I ran r2SCAN calculations in VASP 6.6.1 for 8 crystals of space group Pc, and the table gives their maximum atomic spin moments. I took the structures from an earlier relaxation with PBE+U. The mean atomic mass is fixed by the formula of each crystal, so it is not an output of the calculations.

| crystal | max. spin moment of an atom (μB) | mean atomic mass (u) |
|---|---|---|
| Na6TiVO7 | 0.89 | 23.25 |
| K6TiVO7 | 0.89 | 29.69 |
| Rb6TiVO7 | 0.89 | 48.24 |
| Cs6TiVO7 | 0.90 | 67.22 |
| Na2NiSiO4 | 1.69 | 24.59 |
| Li2FeBO4 | 4.02 | 18.07 |
| Mn2FeF10 | 4.21 | 27.36 |
| Na2MnGeO4 | 4.47 | 29.69 |

The mean atomic mass does not follow the maximum atomic spin moment in any clear way here. The maximum atomic spin moment hardly differs between Na6TiVO7 (0.89 μB) and Cs6TiVO7 (0.90 μB), while the mean atomic mass does: 23.25 u against 67.22 u. The 4 crystals that contain vanadium have a mean maximum atomic spin moment of 0.89 μB, the others a mean of 3.60 μB.